Below are volume per atom and birefringence for 14 crystals of space group P4mm that contain oxygen. All values come from PBEsol calculations run in VASP.

<table>
<tr><th>crystal</th><th>volume per atom (Å³)</th><th>birefringence, extraordinary less ordinary index</th></tr>
<tr><td>KNbO3</td><td>12.80</td><td>−0.22</td></tr>
<tr><td>SrTi2PbO6</td><td>12.09</td><td>−0.12</td></tr>
<tr><td>BaCaTi2O6</td><td>12.09</td><td>−0.09</td></tr>
<tr><td>CsNbO3</td><td>17.65</td><td>−0.30</td></tr>
<tr><td>HfTiPb2O6</td><td>13.28</td><td>−0.08</td></tr>
<tr><td>SrTi2SnO6</td><td>12.10</td><td>−0.19</td></tr>
<tr><td>TiGe2SnO6</td><td>12.85</td><td>−0.09</td></tr>
<tr><td>Ca2ZrTiO6</td><td>13.03</td><td>−0.09</td></tr>
<tr><td>Ba2HfTiO6</td><td>13.61</td><td>−0.08</td></tr>
<tr><td>TaNbP2O10</td><td>12.06</td><td>0.03</td></tr>
<tr><td>ZrSnPb2O6</td><td>14.06</td><td>−0.09</td></tr>
<tr><td>MgZnO2</td><td>9.56</td><td>−0.03</td></tr>
<tr><td>Ba2TiSnO6</td><td>13.51</td><td>−0.06</td></tr>
<tr><td>SrTi2GeO6</td><td>12.84</td><td>−0.11</td></tr>
</table>

The table shows no clear relation between volume per atom and birefringence. No steady trend in birefringence appears down the group: SrTi2GeO6 -0.11, SrTi2SnO6 -0.19, SrTi2PbO6 -0.12. Similar volume per atom does not mean similar birefringence: SrTi2PbO6 and TaNbP2O10 have volumes per atom of 12.09 Å³ and 12.06 Å³, yet birefringences of -0.12 and 0.03.

Some of these crystals exist only on paper. Calculations like these cannot tell whether each of them can be made.